## The maximum atomic spin moment and density of states near the Fermi level of point defects in crystals that contain molybdenum

The following table gives the calculated maximum atomic spin moment and density of states near the Fermi level of 6 point defects in crystals that contain molybdenum. The calculations were carried out with r2SCAN in the unnamed code. The geometries had been obtained in advance by relaxation with rVV10.

\begin{tabular}{lrrrr}
\hline
crystal & crystal structure & defect & max. spin moment of an atom (μB) & DOS within 0.4 eV of the Fermi level (states/eV per atom) \\
\hline
VMoTe3S & P3m1 & Br-doped, cell of 24 atoms & 1.47 & 0.27 \\
TiMoTe4 & P-6m2 & 25\% V & 1.62 & 0.31 \\
NbVMo2S8 & P-6m2 & V interstitial, cell of 37 atoms & 1.86 & 0.33 \\
NbMoSe4 & Pmma & 25\% Fe & 2.61 & 0.39 \\
ZrMo3Te8 & Pm & Fe-doped, cell of 24 atoms & 2.67 & 0.57 \\
NbMoTe4 & P-6m2 & Fe-doped, cell of 24 atoms & 2.76 & 0.52 \\
\hline
\end{tabular}

The density of states near the Fermi level ranges from 0.27 states/eV per atom for Br-doped VMoTe3S to 0.57 states/eV per atom for Fe-doped ZrMo3Te8. A tendency is seen for the maximum atomic spin moment to increase with the density of states near the Fermi level: crystals with a higher density of states near the Fermi level mostly show a larger maximum atomic spin moment. An exception is provided by Fe-doped ZrMo3Te8 and Fe-doped NbMoTe4. The density of states near the Fermi level is higher for Fe-doped ZrMo3Te8, at 0.57 states/eV per atom compared with 0.52 states/eV per atom, yet the maximum atomic spin moment of Fe-doped ZrMo3Te8 is smaller, at 2.67 μB compared with 2.76 μB.